Each row of the table is one of 14 tellurium vacancies. The columns hold maximum gap near the Fermi level and defect formation energy, and these were computed in the unnamed plane-wave code with PBE.

```
crystal      crystal structure                                                                  defect  max. gap near the Fermi level (eV)  defect formation energy (eV)
CdHgTeS                  P-4m2                             Te vacancy (next to 4 Hg), cell of 31 atoms                                0.44                         0.964
CdTe               zinc blende                                            Te vacancy, cell of 31 atoms                                1.04                         1.551
BiSbTe3                      –             Te vacancy (next to 3 Bi and 3 Sb), sheet, cell of 34 atoms                                0.58                         1.569
Cd2TeSe                    R3m  Te vacancy, −1.2% biaxial strain in the (0001) plane, cell of 27 atoms                                0.91                         1.781
CdPb5Te6                  C2/m                             Te vacancy (next to 6 Pb), cell of 23 atoms                                0.40                         1.992
Ga2TeS2                 I4_1md                                            Te vacancy, cell of 39 atoms                                0.99                         2.008
Zn4Cd2Te3S3                 Cm                              Te vacancy (site 1 of 3), cell of 35 atoms                                1.07                         2.322
ZnCdTe2                    R3m                    Te vacancy (next to 1 Cd and 3 Zn), cell of 27 atoms                                1.16                         2.449
MgTe                 rock salt                                            Te vacancy, cell of 53 atoms                                0.54                         2.491
Zn2TeSe                   P3m1                                            Te vacancy, cell of 35 atoms                                0.78                         2.629
Mg2ZnCdTe4                  Cm              Te vacancy (next to 1 Cd, 2 Mg and 1 Zn), cell of 31 atoms                                1.27                         2.873
MgZn2CdTe4               P-4m2                    Te vacancy (next to 2 Mg and 2 Zn), cell of 31 atoms                                1.32                         3.056
Cs3TeF                   Pm-3m                                            Te vacancy, cell of 34 atoms                                1.64                         3.818
Li2ZrTeO6                   R3                                            Te vacancy, cell of 39 atoms                                1.76                        13.102
```

The highest defect formation energy in this set belongs to the Te vacancy in Li2ZrTeO6, and the lowest defect formation energy belongs to the Te vacancy in CdHgTeS. Their values are 13.102 eV and 0.964 eV. For most crystals here, the maximum gap near the Fermi level and the defect formation energy change in the same direction. A larger maximum gap near the Fermi level usually comes with a higher defect formation energy. Not every pair fits. Compare the Te vacancy in CdTe (maximum gap near the Fermi level 1.04 eV, defect formation energy 1.551 eV) with the Te vacancy in MgTe (maximum gap near the Fermi level 0.54 eV, defect formation energy 2.491 eV). The maximum gap near the Fermi level is larger for the Te vacancy in CdTe, and yet the defect formation energy is lower. Two points apply to the defects. They are neutral, and their energies are for exchange of atoms with the pure elements.